None of the numbers below were measured. The band gap and effective electron mass of these 7 crystals of three elements were calculated with PBE in Quantum ESPRESSO. The crystal structures were relaxed beforehand with rev-vdW-DF2, a different method from the one used for these values.

| crystal | structure | band gap (eV) | electron mass (mₑ) |
|---|---|---|---|
| ZnGeO2 | Cmc2_1 | 1.344 | 0.35 |
| GePbO2 | P4mm | 1.022 | 0.29 |
| Sc4GeTe7 | P-3m1 | 0.358 | 0.58 |
| B2PN | Pmm2 | 1.319 | 0.67 |
| MgPb3O4 | I4mm | 2.141 | 0.49 |
| Sc2Ge2Te5 | P-3m1 | 0.592 | 0.46 |
| GeBi4Te7 | P-3m1 | 0.410 | 0.11 |

No crystal in the table exceeds the band gap of MgPb3O4, at 2.141 eV, and none falls below that of Sc4GeTe7, at 0.358 eV. In this table, band gap and effective electron mass show no clear connection. On average, the band gap is 0.453 eV for the 3 crystals that contain tellurium and 1.457 eV for the others. A similar band gap does not guarantee a similar effective electron mass. ZnGeO2 and B2PN are close in band gap (1.344 eV and 1.319 eV) yet differ clearly in effective electron mass (0.35 mₑ and 0.67 mₑ).